# Sheets that contain vanadium and their calculated mean nearest-neighbour distance, work function and layer spacing

Calculations with rev-vdW-DF2, carried out in VASP, provide the mean nearest-neighbour distance, work function and layer spacing of the 6 sheets that contain vanadium listed in the table below.

| crystal | form | mean nearest-neighbour distance (Å) | work function (eV) | layer spacing (Å) |
|---|---|---|---|---|
| VWS4 | 2 layers | 2.37 | 6.08 | 6.031 |
| VWMoS6 | 2 layers | 2.38 | 6.02 | 5.986 |
| VSn2Se6 | 2 layers | 2.54 | 5.90 | 5.844 |
| VSbS4 | 2 layers | 2.39 | 5.87 | 5.766 |
| VTe2 | parallel, Te over a hollow | 2.70 | 5.18 | 6.778 |
| VGe2As | 3 layers | 2.50 | 4.70 | 6.709 |

On the whole, the mean nearest-neighbour distance is smaller where the work function is larger. Compared with VSbS4, VSn2Se6 has the larger work function (5.90 eV against 5.87 eV) and nevertheless the larger mean nearest-neighbour distance (2.54 Å against 2.39 Å), contrary to the tendency. Among these crystals, the work function is largest for VWS4 (6.08 eV) and smallest for VGe2As (4.70 eV).